The table below lists the maximum gap near the Fermi level and distance to the site's neighbours of 11 point defects in crystals that contain sulfur, which we calculate with r2SCAN in GPAW 26.7.0.

```
crystal    crystal structure          defect  max. gap near the Fermi level (eV)  mean distance to neighbours (Å)
KYS2                    R-3m        12.5% As                               1.731                           2.8965
SnPb4S5                 Immm          25% Li                               0.369                           2.8381
MoS2                       –  4.17% I, sheet                               1.424                           2.8295
YTlS2                   R-3m          25% Sn                               0.570                           2.7176
Mg2CdSe2S             Cmc2_1          25% As                               1.417                           2.6243
Bi2S2O                     –  12.5% P, sheet                               0.933                           2.5679
Zn4Se3S                   Cm        16.7% As                               1.668                           2.4051
Mo2SeS3                    –  16.7% P, sheet                               1.148                           2.3944
ZnS                   P6_3mc         12.5% P                               1.526                           2.3712
SiS2                   I-42d          25% As                               1.060                           2.3593
Zn8Se3S5                P3m1        12.5% Cu                               1.328                           2.3545
```

Across the table, the distance to the site's neighbours gives no clear indication of the maximum gap near the Fermi level.